Outward shift of the neighbours, maximum shift of a host atom and defect formation energy of point defects in crystals that contain titanium

The table gives the outward shift of the neighbours, maximum shift of a host atom and defect formation energy calculated for 12 point defects in crystals that contain titanium. The calculations were performed with Quantum ESPRESSO 7.5 at the PBEsol level.

```
crystal     crystal structure                                                       defect  mean outward shift of neighbours (Å)  max. shift of a host atom (Å)  defect formation energy (eV)
TiMoN2               P6_3/mmc                                 Ti vacancy, cell of 31 atoms                                  0.09                            0.2                         3.860
ZrHfTi2O8                  P2            Hf-on-Ti antisite (site 1 of 2), cell of 24 atoms                                  0.08                            0.1                        -0.758
TiNbPb2O6              P4/mmm                          Ti-on-Pb antisite, cell of 30 atoms                                 -0.02                            0.4                        -1.135
TiNbCo4                 F-43m                                 Ti vacancy, cell of 23 atoms                                 -0.04                            0.3                         2.972
SrTiO3       cubic perovskite                          Ti-on-Sr antisite, cell of 35 atoms                                 -0.05                            0.1                         5.042
ZrTiMn2O6                  R3                          Mn-on-Ti antisite, cell of 40 atoms                                 -0.02                            0.1                         4.105
Ti3WO8                   Cmmm                    O vacancy (site 2 of 3), cell of 23 atoms                                  0.34                            0.3                         5.549
ZrTiSi4                  F222   Si vacancy (next to 9 Si, 3 Ti and 2 Zr), cell of 35 atoms                                 -0.09                            1.3                         2.532
Ti2Al5                   R-3m                   Al vacancy (site 3 of 3), cell of 27 atoms                                 -0.04                            0.1                         0.787
ZrHf2TiSi4                 Pm                   Si vacancy (site 1 of 4), cell of 31 atoms                                 -0.02                            0.1                         2.985
Ti3AlN4                 P-43m                                  N vacancy, cell of 31 atoms                                  0.01                            0.1                         3.792
Ti4Nb3Al9              P4/mmm  Ti-on-Al antisite (next to 8 Al and 4 Ti), cell of 32 atoms                                  0.02                            0.1                        -0.760
```

When the defect formation energy is compared with the outward shift of the neighbours, no clear pattern emerges. Among the crystals considered, the O vacancy in Ti3WO8 has the largest outward shift of the neighbours, at 0.34 Å, while the smallest outward shift of the neighbours, -0.09 Å, is obtained for the Si vacancy in ZrTiSi4. Only neutral defects are treated here. Their energies are referenced to the pure elements, with which atoms are exchanged.